### A table of films that contain silicon: density of states near the Fermi level and work function

The table brings together 9 films that contain silicon and their density of states near the Fermi level and work function, every figure the result of a calculation with vdW-DF-cx, run in SIESTA 5.4.2. Before any of these values were calculated, the structures were relaxed using r2SCAN.

```
crystal        crystal structure    film  DOS within 0.2 eV of the Fermi level (states/eV per atom)  work function (eV)
PdPtSi(100)                I-4m2   6.0 Å                                                        0.2                 4.9
Si7C(100)                   C2/m   7.5 Å                                                        0.3                 4.8
TiIrSi2(010)              Pmc2_1  13.9 Å                                                        0.6                 4.6
TiNiSiGe(100)             Pmn2_1   3.8 Å                                                        0.6                 4.4
ZrNi2Si2(100)             I4/mmm   5.6 Å                                                        0.8                 4.4
NbWSi4(100)                 Cmmm   9.1 Å                                                        0.6                 4.1
TiSi(110)                   Pnma   7.9 Å                                                        0.7                 3.9
TaWSi(010)                  Ima2   9.0 Å                                                        0.9                 3.7
HfNi2Si(001)                Pmma  18.1 Å                                                        0.7                 3.6
```

As a loose trend, the density of states near the Fermi level is lower in those crystals whose work function is larger. The comparison of ZrNi2Si2(100) with NbWSi4(100) goes against the trend. With 4.4 eV to 4.1 eV, ZrNi2Si2(100) has the larger work function, but with 0.8 states/eV per atom to 0.6 states/eV per atom, its density of states near the Fermi level is the higher of the two. Of all the crystals here, TaWSi(010) has the highest density of states near the Fermi level, at 0.9 states/eV per atom, and PdPtSi(100) the lowest density of states near the Fermi level, at 0.2 states/eV per atom.